The table below lists the mean nearest-neighbour distance and density of 9 crystals that contain antimony, as calculated with r2SCAN+SOC in the unnamed code. The column of mean atomic masses was derived from the formulas, not from the calculations.

| crystal | mean atomic mass (u) | mean nearest-neighbour distance (Å) | density (g/cm³) |
|---|---|---|---|
| Al2InSbAs2 (P3m1) | 73 | 2.5493 | 4.57 |
| Ga7Sb3As2P2 (P1) | 76 | 2.4476 | 5.19 |
| Sr2Ti2Sb2OF2 (I4/mmm) | 63 | 2.4237 | 5.34 |
| B2SbN (P3m1) | 39 | 1.7902 | 5.41 |
| Ga2SbAs (P-4m2) | 84 | 2.5285 | 5.42 |
| YScSb (P4/nmm) | 85 | 3.0887 | 5.52 |
| VRuSb (half-Heusler) | 91 | 2.6012 | 8.39 |
| Cu2Sb (P4/nmm) | 83 | 2.5928 | 8.53 |
| TaSiSb (P4/nmm) | 110 | 2.6990 | 10.06 |

The largest mean nearest-neighbour distance in the table is found for YScSb, at 3.0887 Å, and the smallest mean nearest-neighbour distance for B2SbN, at 1.7902 Å. The mean atomic mass and the mean nearest-neighbour distance are seen to rise together in most cases, so that crystals with a higher mean atomic mass tend to show a larger mean nearest-neighbour distance. Exceptions do occur. For Ga7Sb3As2P2, a mean atomic mass of 76 u is found together with a mean nearest-neighbour distance of 2.4476 Å, and for Al2InSbAs2, a mean atomic mass of 73 u together with a mean nearest-neighbour distance of 2.5493 Å. Thus Ga7Sb3As2P2 has the higher mean atomic mass, but its mean nearest-neighbour distance is smaller. A similar mean atomic mass does not guarantee a similar mean nearest-neighbour distance. For Ga2SbAs and YScSb, the mean atomic mass is 84 u and 85 u, but the mean nearest-neighbour distance is 2.5285 Å and 3.0887 Å.